The table lists the density of states near the Fermi level, Fermi velocity and density of 9 crystals that contain cobalt. All values were calculated with PBEsol in VASP 6.6.1.

| crystal | structure | DOS within 0.2 eV of the Fermi level (states/eV per atom) | mean Fermi velocity (×10⁵ m/s) | density (g/cm³) |
|---|---|---|---|---|
| Al3Co | Imm2 | 0.344 | 4.5 | 4.27 |
| CoRuSi2 | P4mm | 0.614 | 2.7 | 7.47 |
| CoNiB2 | Amm2 | 0.513 | 3.4 | 7.50 |
| CoSn | NiAs type | 0.960 | 3.2 | 8.97 |
| FeCo3 | C2/m | 0.949 | 3.0 | 9.13 |
| CoNiCu2 | Cm | 0.931 | 2.6 | 9.36 |
| Co3Cu | I4/mmm | 1.292 | 2.4 | 9.39 |
| FeCoPd | P3m1 | 1.190 | 2.4 | 9.92 |
| CoAg3 | Pmm2 | 0.987 | 2.6 | 10.43 |

The density of CoAg3 is the highest in this set, at 10.43 g/cm³. At the other end, Al3Co has a density of 4.27 g/cm³. There is a tendency for density of states near the Fermi level and density to move in the same direction. Crystals with a higher density of states near the Fermi level mostly show a higher density. Compare CoSn with CoNiCu2. The density of states near the Fermi level is 0.960 states/eV per atom for CoSn and 0.931 states/eV per atom for CoNiCu2. The density, however, is 8.97 g/cm³ for CoSn and 9.36 g/cm³ for CoNiCu2, so that of CoSn is lower.